# Table of elastic constant C44 and transverse speed of sound for crystals of space group P-4m2

The table lists the elastic constant C44 and transverse speed of sound of 7 crystals of space group P-4m2, all calculated with PET-OMat-S in UPET 0.3.1.

\begin{tabular}{lrr}
\hline
crystal & C44 (GPa) & transverse speed of sound (km/s) \\
\hline
Ge3Pb & 31.49 & 1.9 \\
CaCdO2 & 29.47 & 2.1 \\
Al2GaInSb4 & 31.87 & 2.3 \\
Hf2CoNi3Si4 & 93.53 & 2.9 \\
FeCo4Ni3 & 140.96 & 3.2 \\
Si3Ge & 69.11 & 4.3 \\
Si4GeC3 & 89.85 & 4.7 \\
\hline
\end{tabular}

The elastic constant C44 ranges from 29.47 GPa for CaCdO2 to 140.96 GPa for FeCo4Ni3. Crystals with a higher elastic constant C44 mostly have a higher transverse speed of sound as well. Compare Hf2CoNi3Si4 and Si3Ge. The elastic constant C44 of Hf2CoNi3Si4 is higher, 93.53 GPa against 69.11 GPa, but its transverse speed of sound is lower: 2.9 km/s against 4.3 km/s. Another exception appears when we compare FeCo4Ni3 with Si4GeC3. Although FeCo4Ni3 shows the higher elastic constant C44 (140.96 GPa against 89.85 GPa for Si4GeC3), its transverse speed of sound is lower, with 3.2 km/s against 4.7 km/s.